Each row gives the calculated mean nearest-neighbour distance and surface energy for one of 13 films that contain gallium. The calculations used PET-MAD-S 1.6, run in UPET 0.3.1.

\begin{tabular}{lrrrr}
\hline
crystal & crystal structure & film & mean nearest-neighbour distance (Å) & surface energy (J/m²) \\
\hline
Al5GaN6(10-10) & P31m & 4.7 Å & 1.82 & 2.545 \\
TaGaC2(11-20) & R3m & 5.2 Å & 1.97 & 2.092 \\
Ga3As2N(100) & Imm2 & 5.7 Å & 2.10 & 0.691 \\
AlGa2P3(11-20) & P3m1 & 3.9 Å & 2.29 & 0.747 \\
AlGa4P5(100) & Imm2 & 7.8 Å & 2.33 & 0.904 \\
Ga4InP5(010) & Cm & 5.8 Å & 2.35 & 0.881 \\
GaInP2(11-20) & R3m & 8.1 Å & 2.39 & 0.716 \\
AlGa2As3(11-20) & P3m1 & 4.1 Å & 2.40 & 0.601 \\
Ga3AlAs4(010) & Cm & 10.2 Å & 2.44 & 0.727 \\
Al2GaAs3(010) & Imm2 & 18.3 Å & 2.45 & 0.870 \\
GaIn2As3(11-20) & P3m1 & 4.2 Å & 2.50 & 0.475 \\
GaInSbAs(11-20) & R3m & 6.6 Å & 2.53 & 0.589 \\
AlGa2Sb3(11-20) & P3m1 & 8.8 Å & 2.65 & 0.604 \\
\hline
\end{tabular}

Al5GaN6(10-10) shows the highest surface energy of the set, 2.545 J/m², and GaIn2As3(11-20) the lowest, 0.475 J/m². The surface energy and the mean nearest-neighbour distance broadly move in opposite directions across the table.

Compare Al2GaAs3(010) and Ga3As2N(100). The surface energy is higher for Al2GaAs3(010) (0.870 J/m²) than for Ga3As2N(100) (0.691 J/m²), while the mean nearest-neighbour distance is larger for Al2GaAs3(010) (2.45 Å) than for Ga3As2N(100) (2.10 Å). For the 6 entries that contain arsenic, the mean surface energy comes to 0.659 J/m². For the rest it is 1.213 J/m².